**Values of formation energy and density of states near the Fermi level for crystals of space group Fmmm**

Calculations with PBE in the unnamed plane-wave code gave formation energy and density of states near the Fermi level for 9 crystals of space group Fmmm. The table collects the results. The mean atomic mass is not a calculated result. It follows from the formula.

| crystal | formation energy (eV/atom) | DOS within 0.2 eV of the Fermi level (states/eV per atom) | mean atomic mass (u) |
|---|---|---|---|
| Fe3Ni2 | 0.010 | 0.9 | 56.98 |
| Ti2W3 | -0.019 | 1.1 | 129.45 |
| Ta2Mo3 | -0.058 | 0.6 | 129.95 |
| Cd2Bi | 0.077 | 0.4 | 144.60 |
| Nb2W3 | -0.052 | 0.5 | 147.47 |
| W5Mo2 | -0.006 | 0.5 | 158.73 |
| Rb2Bi3 | -0.287 | 0.3 | 159.58 |
| Ta2W3 | -0.062 | 0.6 | 182.68 |
| TaW2 | -0.064 | 0.5 | 182.88 |

The formation energy ranges from -0.287 eV/atom for Rb2Bi3 to 0.077 eV/atom for Cd2Bi. Crystals with a higher formation energy mostly have a lower mean atomic mass. The rule has exceptions. Compare W5Mo2 with Ta2Mo3. The formation energy of W5Mo2 is higher: -0.006 eV/atom against -0.058 eV/atom. The mean atomic mass of W5Mo2 is higher: 158.73 u against 129.95 u.